Here we look at 10 crystals that contain zinc. Their band gaps, given in the table, come from calculations with vdW-DF-cx carried out in VASP 6.6.1. The calculations were done on structures relaxed beforehand with a separate method, r2SCAN. The mean atomic mass is simply obtained from the formula of each crystal, not from the calculations.

| crystal | mean atomic mass (u) | band gap (eV) |
|---|---|---|
| ZnRu2Ge (P4/mmm) | 85.04 | 0.000 |
| Zn2TeSe (I-42d) | 84.33 | 1.094 |
| Zn4HgTe5 (I-4) | 110.01 | 0.695 |
| ZnBeS2 (I-42d) | 34.63 | 3.107 |
| Zn2GaIn3O8 (R-3m) | 48.07 | 1.476 |
| ZnCd2C3N6 (C2/m) | 34.19 | 2.209 |
| MgZnF4 (I4_1md) | 27.61 | 4.770 |
| ZnCN2 (R-3m) | 26.35 | 2.061 |
| ZnHgTeSe (P3m1) | 118.14 | 0.000 |
| ZnGeN2 (Ima2) | 41.51 | 0.000 |

- Averaging the band gap over the 3 crystals that contain tellurium gives 0.596 eV, compared with 1.946 eV for the rest.
- If we order the crystals by band gap, the mean atomic mass mostly decreases along the list, so a larger band gap tends to come with a lower mean atomic mass.
- Zn2TeSe and ZnGeN2 go against this tendency. Zn2TeSe has the larger band gap (1.094 eV against 0.000 eV), yet its mean atomic mass is higher: 84.33 u against 41.51 u.